### Table: electron affinity, ionisation energy and mean nearest-neighbour distance for films with (111) faces

We look at 15 films with (111) faces in this table. The columns hold the electron affinity, ionisation energy and mean nearest-neighbour distance. Every value was calculated with VASP using PBEsol.

```
crystal	crystal structure	film	electron affinity (eV)	ionisation energy (eV)	mean nearest-neighbour distance (Å)
Ca3Br2F4(111)	–	9 Å, Br at the surface	3.140	7.47	2.453
Ge3F(111)	–	10 Å, H-capped, F at the surface	6.889	7.10	2.097
Si4F(111)	–	13 Å, H-capped, F at the surface	5.907	6.59	2.057
Cs2SnBr6(111)	Fm-3m	12.5 Å	4.730	6.26	2.872
Ge3Cl(111)	–	10 Å, H-capped, Cl at the surface	5.551	5.84	2.303
Ge4Cl(111)	–	13 Å, H-capped, Cl at the surface	5.628	5.82	2.334
SnF2(111)	fluorite	10.0 Å	2.704	5.69	2.386
Cs2ZrI6(111)	Fm-3m	13.3 Å	3.791	5.59	3.095
Si4Br(111)	–	13 Å, H-capped, Br at the surface	4.589	5.27	2.302
Na4Li2S3(111)	–	11 Å, Li at the surface	2.463	5.17	2.771
Li2Te(111)	antifluorite	3.7 Å	1.604	4.75	2.737
Mg2Ge(111)	antifluorite	3.7 Å	2.896	3.54	2.712
Mg2Si(111)	antifluorite	7.3 Å	2.786	3.45	2.698
Mg2Sn(111)	antifluorite	11.7 Å	3.231	3.43	2.865
CaMg3Si2(111)	–	15 Å, Ca at the surface	1.826	1.87	2.759
```

Now compare ionisation energy and electron affinity. Crystals with a higher ionisation energy mostly have a larger electron affinity as well. This is a tendency, not a strict rule. Not every pair follows the trend. For Ca3Br2F4(111) the ionisation energy is 7.47 eV and the electron affinity is 3.140 eV. For Ge4Cl(111) they are 5.82 eV and 5.628 eV. So Ca3Br2F4(111) has the higher ionisation energy, but its electron affinity is smaller. A similar ionisation energy does not mean a similar electron affinity. Si4Br(111) and Na4Li2S3(111) show this. The ionisation energy is 5.27 eV against 5.17 eV, but the electron affinity is 4.589 eV against 2.463 eV.